Take 12 crystals of space group Cmm2. Their formation energy, volume per atom and density, as listed below, were obtained from MACE-MPA-0 calculations in MACE 0.3.16. The mean atomic mass is not a calculated result. It follows directly from the formula.

```
crystal      mean atomic mass (u)  formation energy (eV/atom)  volume per atom (Å³)  density (g/cm³)
Zr2HfTiO8                      45                     -3.4411                12.510            5.938
HfSiSn2O8                      48                     -2.4557                11.302            7.003
ZrSiSn2O8                      40                     -2.3800                11.498            5.833
TiSiSn2O8                      37                     -2.3373                10.812            5.649
SiGePb2O8                      54                     -1.5286                11.579            7.686
Zn3CdSe2S2                     66                     -0.7167                23.380            4.711
Rb2K2SeS4                      51                     -0.6727                34.065            2.472
TaCu3Se2S2                     74                     -0.5810                22.514            5.473
Al3InSb2As2                    74                     -0.2505                27.858            4.389
AlIn3Sb2As2                    96                     -0.1936                31.139            5.098
Al2In2Sb3N                     83                     -0.1063                26.365            5.219
MnW                           119                      0.0997                13.938           14.224
```

In the table, Rb2K2SeS4 has the largest volume per atom. That value is 34.065 Å³. At the other end sits TiSiSn2O8, with 10.812 Å³. The volume per atom and the density tend to go opposite ways. A larger volume per atom usually comes with a lower density. There can be exceptions. Compare MnW with TiSiSn2O8. The volume per atom is 13.938 Å³ for MnW and 10.812 Å³ for TiSiSn2O8. The density is 14.224 g/cm³ for MnW and 5.649 g/cm³ for TiSiSn2O8. So here the trend breaks, since the density of MnW is higher. MnW has the larger volume per atom, yet it is denser than TiSiSn2O8. The reason is its heavier atoms. Their mean mass is 119 u, against 37 u for TiSiSn2O8. Density is mean atomic mass over volume per atom. So the mass difference outweighs the volume difference. Group the crystals. The 5 that contain oxygen have a mean volume per atom of 11.540 Å³. The remaining ones have a mean of 25.608 Å³.